Maximum atomic spin moment and gap between filled and empty levels of point defects in crystals that contain phosphorus

The following table reports the maximum atomic spin moment and gap between filled and empty levels of 12 point defects in crystals that contain phosphorus. All values were computed at the LAK level with VASP 6.6.1. The structures entering these calculations had been optimized with PBE.

| crystal | crystal structure | defect | max. spin moment of an atom (μB) | gap between filled and empty levels (eV) |
|---|---|---|---|---|
| ZrP2O7 | Pa-3 | Cl-doped, cell of 40 atoms | 0.282 | 1.568 |
| NaLi2PS4 | I-4 | As-doped, cell of 32 atoms | 0.376 | 1.217 |
| InTlP2S7 | C2 | 25% Ge | 0.326 | 1.009 |
| Mg2PCl | P3m1 | Cl vacancy, cell of 35 atoms | 0.056 | 0.807 |
| Al2AsP | P-4m2 | As vacancy, cell of 31 atoms | 0.050 | 0.404 |
| Al3B2P5 | Imm2 | S-doped, cell of 30 atoms | 0.296 | 0.241 |
| Li3PO4 | Pmn2_1 | Si-doped, cell of 32 atoms | 0.222 | 0.127 |
| Al2Ga3InP6 | P3m1 | P vacancy (site 4 of 6), cell of 35 atoms | 0.145 | 0.000 |
| Al12SbAs9P2 | Pm | As vacancy (site 1 of 6), cell of 23 atoms | 0.104 | 0.000 |
| RuAsP | Pmn2_1 | Re-doped, cell of 24 atoms | 0.827 | 0.000 |
| Ga2In3As2P3 | R3m | In vacancy (next to 4 P), cell of 29 atoms | 0.333 | 0.000 |
| Al2InP3 | P3m1 | P vacancy (next to 3 Al and 1 In), cell of 23 atoms | 0.081 | 0.000 |

The mean gap between filled and empty levels is 0.129 eV for the 5 crystals that contain aluminium and 0.675 eV for the rest of the set. A comparison of the gap between filled and empty levels with the maximum atomic spin moment reveals no clear trend for the crystals listed.